### Table of crystals of space group P4/mmm with Debye temperature and volume per atom

The table lists 7 crystals of space group P4/mmm. For each crystal it gives the Debye temperature and volume per atom. All values were calculated with PET-OMat-S in UPET.

```
crystal     elastic Debye temperature (K)  volume per atom (Å³)
HfTiV2C2N2                            729                 10.16
BaZrAl2O6                             663                 10.78
Ru2SiGe                               449                 13.31
FeCoPtMo                              369                 13.46
TiAl2Co                               568                 13.88
NiAgRu2                               353                 13.92
TiRh2W                                352                 14.91
```

HfTiV2C2N2 has the highest Debye temperature in the table, at 729 K. TiRh2W has the lowest, at 352 K. The Debye temperature mostly falls as the volume per atom grows. A few crystals may break this pattern. Compare TiAl2Co with Ru2SiGe. The volume per atom is larger for TiAl2Co, at 13.88 Å³ against 13.31 Å³. The Debye temperature of TiAl2Co, 568 K, is nevertheless higher than that of Ru2SiGe, 449 K. TiAl2Co has a volume per atom of 13.88 Å³, and NiAgRu2 one of 13.92 Å³. These are nearly equal. The Debye temperature is 568 K for TiAl2Co but 353 K for NiAgRu2. Whether each of these crystals can be made remains open. Such calculations do not answer it. Some exist only on paper.